The table below lists the minimum optical phonon frequency, maximum zone-centre phonon frequency without LO shift and band gap of 10 crystals that contain nitrogen, all calculated with r2SCAN in the unnamed plane-wave code.

```
crystal    structure  min. optical phonon at Γ (cm⁻¹)  max. phonon at Γ, no LO shift (cm⁻¹)  band gap (eV)
YScN2           Pmmn                            120.6                                 590.1          0.448
NbMoN2          Imm2                            217.9                                 578.1          0.000
Mg2SiGeN4        I-4                            275.5                                 827.0          4.035
Sc5InN6        P-3m1                             92.7                                 661.8          0.727
MgTiN2          R-3m                            -48.6                                 696.8          0.642
HfMo3N4        P-6m2                             80.6                                 633.7          0.000
YSc3InN5         R3m                             90.9                                 638.1          0.876
ZnGa2SiN4      I-42m                            187.5                                 813.4          3.001
YInN2         P4/mmm                            119.3                                 478.7          0.000
TiMoN            R3m                            193.1                                 580.4          0.000
```

As a rough rule in this table, the maximum zone-centre phonon frequency without LO shift is higher for crystals whose band gap is larger, although not every pair follows it. The trend breaks for YSc3InN5 relative to MgTiN2, where a larger band gap (0.876 eV rather than 0.642 eV) comes with a maximum zone-centre phonon frequency without LO shift that is lower, namely 638.1 cm⁻¹ rather than 696.8 cm⁻¹. Averaged over the 3 entries that contain molybdenum, the band gap is 0.000 eV, while the remaining crystals average 1.390 eV. Where the phonon frequencies in this table come out negative, they stand for imaginary modes. That tells you the structure is not stable in this form.